# Computed densities of states near the Fermi level for crystals of two elements

For 8 crystals of two elements, densities of states near the Fermi level were calculated with PBEsol, using CP2K 2026.2. The results are tabulated below. Structures were relaxed beforehand with r2SCAN. Mean atomic mass follows directly from composition and needs no calculation.

\begin{tabular}{lrrr}
\hline
crystal & structure & mean atomic mass (u) & DOS within 0.2 eV of the Fermi level (states/eV per atom) \\
\hline
CoRu2 & P-62m & 87 & 1.19 \\
MnCo & WC type & 57 & 1.31 \\
TiAl & P2/m & 37 & 0.71 \\
HfN & NiAs type & 96 & 0.26 \\
YAl2 & cubic Laves & 48 & 0.61 \\
In6Pd & P4/mmm & 114 & 0.46 \\
RhPb & P6/mmm & 155 & 0.35 \\
TaIr3 & P6\_3/mmc & 189 & 0.35 \\
\hline
\end{tabular}

The table shows mean atomic mass falling as density of states near the Fermi level rises. Crystals with a higher density of states near the Fermi level mostly have a lower mean atomic mass. An exception: CoRu2 has a higher density of states near the Fermi level than YAl2 (1.19 states/eV per atom, 0.61 states/eV per atom), while its mean atomic mass of 87 u is higher than the 48 u of YAl2. Density of states near the Fermi level is highest for MnCo, at 1.31 states/eV per atom, and lowest for HfN, at 0.26 states/eV per atom.